Computed density of states near the Fermi level and formation energy for a set of crystals of space group Pmm2 that contain phosphorus

For 11 crystals of space group Pmm2 that contain phosphorus, the density of states near the Fermi level and formation energy were calculated with PBE using VASP, and the results are collected in the table below.

| crystal | DOS within 0.2 eV of the Fermi level (states/eV per atom) | formation energy (eV/atom) |
|---|---|---|
| Hg4PTe2Br | 0.0 | −0.1498 |
| Sc2Ga2SbAsP2 | 0.1 | −0.4742 |
| Ta3NbP4 | 0.2 | −0.9643 |
| Al3SbAsP3 | 0.2 | −0.2465 |
| TaVP2 | 0.3 | −0.8522 |
| AlSbAsP | 0.3 | 0.0124 |
| TaReMo2P4 | 0.4 | −0.6064 |
| VRe3P4 | 0.4 | −0.3644 |
| TaNbMo2P4 | 0.4 | −0.8210 |
| InBSbP | 0.5 | 0.1807 |
| TaRuP2 | 0.5 | −0.6072 |

The highest formation energy in the table belongs to InBSbP, at 0.1807 eV/atom, and the lowest to Ta3NbP4, at −0.9643 eV/atom. The density of states near the Fermi level does not appear to follow the formation energy in any consistent way here. Some of the crystals considered here exist only on paper, and the calculations do not show which of them can be made.